## Comparison of maximum gap near the Fermi level and substitution energy across point defects in crystals that contain selenium

Listed below are 12 point defects in crystals that contain selenium with their maximum gap near the Fermi level and substitution energy. All values were computed with PBEsol using VASP.

| crystal | crystal structure | defect | max. gap near the Fermi level (eV) | substitution energy (eV) |
|---|---|---|---|---|
| Cd4TeSe3 | Cm | As-doped, cell of 32 atoms | 0.241 | 1.880 |
| Cu2ZnSnSe4 | I-42m | Al-doped, cell of 32 atoms | 0.269 | −0.263 |
| Pb5Se4S | R-3m | Al-doped, cell of 30 atoms | 0.470 | 0.310 |
| Cd5SeS4 | Cm | Mn-doped, cell of 30 atoms | 0.493 | 0.428 |
| Zn2TeSe | P3m1 | P-doped, cell of 36 atoms | 0.560 | 0.768 |
| Cd3Se2S | R3 | P-doped, cell of 24 atoms | 0.582 | 2.188 |
| Mg2MnSe3 | Immm | Sb-doped, cell of 36 atoms | 0.673 | 2.706 |
| In2SeS2 | I4_1md | Po-doped, cell of 40 atoms | 1.417 | 0.836 |
| Al2CdSe4 | I-4 | Bi-doped, cell of 35 atoms | 1.529 | 2.203 |
| ZnH4SeN2 | P2_1 | In-doped, cell of 32 atoms | 1.532 | 1.501 |
| Cs2SiSe4 | C2/m | Ga-doped, cell of 28 atoms | 1.574 | 0.943 |
| GeSeS | I2_12_12_1 | Si-doped, cell of 36 atoms | 1.599 | −0.779 |

The substitution energy and the maximum gap near the Fermi level show no evident connection here. The energies refer to neutral defects, with the pure elements as the source and sink of atoms.